Results for crystals of space group P4/mmm that contain silicon: maximum zone-centre phonon frequency without LO shift and elastic constant C33

Listed below are the maximum zone-centre phonon frequency without LO shift and elastic constant C33 of 7 crystals of space group P4/mmm that contain silicon, as calculated with MACE-MPA-0 in MACE.

| crystal | max. phonon at Γ, no LO shift (cm⁻¹) | C33 (GPa) |
|---|---|---|
| TiTaSiC | 497.72 | 493.24 |
| Ni2Si5 | 435.55 | 285.11 |
| SiSnSb2 | 103.19 | 57.72 |
| ZrTaSiC | 406.69 | 313.91 |
| CoMoSi4 | 427.98 | 484.88 |
| Pt2SiGe | 268.90 | 147.59 |
| HfTaSiC | 425.87 | 330.61 |

Crystals with a higher maximum zone-centre phonon frequency without LO shift mostly have a higher elastic constant C33 as well. An exception: Ni2Si5 has a maximum zone-centre phonon frequency without LO shift of 435.55 cm⁻¹ and HfTaSiC one of 425.87 cm⁻¹, so the maximum zone-centre phonon frequency without LO shift of Ni2Si5 is higher. Even so, the elastic constant C33 of Ni2Si5 (285.11 GPa) is lower than that of HfTaSiC (330.61 GPa). Stepping down the group in TiTaSiC 493.24 GPa, ZrTaSiC 313.91 GPa, HfTaSiC 330.61 GPa, the elastic constant C33 goes up at some steps and down at others. Splitting the table helps here: the 3 crystals that contain tantalum have an average elastic constant C33 of 379.25 GPa, the other crystals one of 243.82 GPa. A similar maximum zone-centre phonon frequency without LO shift does not guarantee a similar elastic constant C33. Ni2Si5 and CoMoSi4 have 435.55 cm⁻¹ and 427.98 cm⁻¹, but 285.11 GPa and 484.88 GPa.